For 15 crystals that contain molybdenum, the table gives the densities of states near the Fermi level as calculated with WC. The calculations were run in Quantum ESPRESSO 7.5. Before these calculations, the structures had been relaxed with a different method, PBE. The mean atomic mass in the table is not a result of the calculations. It follows directly from the chemical formula.

| crystal | DOS within 0.2 eV of the Fermi level (states/eV per atom) | mean atomic mass (u) |
|---|---|---|
| Nb2Co3Mo3 (Amm2) | 1.275 | 81 |
| Ta2Co3Mo3 (Amm2) | 1.272 | 103 |
| CoMoSi (P-62m) | 1.107 | 61 |
| RuMoN2 (Pnnm) | 0.773 | 56 |
| CrMoC (P3m1) | 0.663 | 53 |
| TaMo3N4 (R-3m) | 0.660 | 66 |
| TaVMoC2 (R3m) | 0.650 | 70 |
| TiMoC (P3m1) | 0.623 | 52 |
| Al2RhMo (P4/mmm) | 0.609 | 63 |
| W3MoN4 (Pmm2) | 0.515 | 88 |
| ZrMoN2 (Pnnm) | 0.461 | 54 |
| Ta2MoN3 (P-6) | 0.437 | 83 |
| TiVMoC2 (R3m) | 0.417 | 44 |
| Hf4MoN5 (R-3m) | 0.411 | 88 |
| TaMoN (P4/nmm) | 0.258 | 97 |

The values in the table do not show any clear tendency linking the density of states near the Fermi level with the mean atomic mass.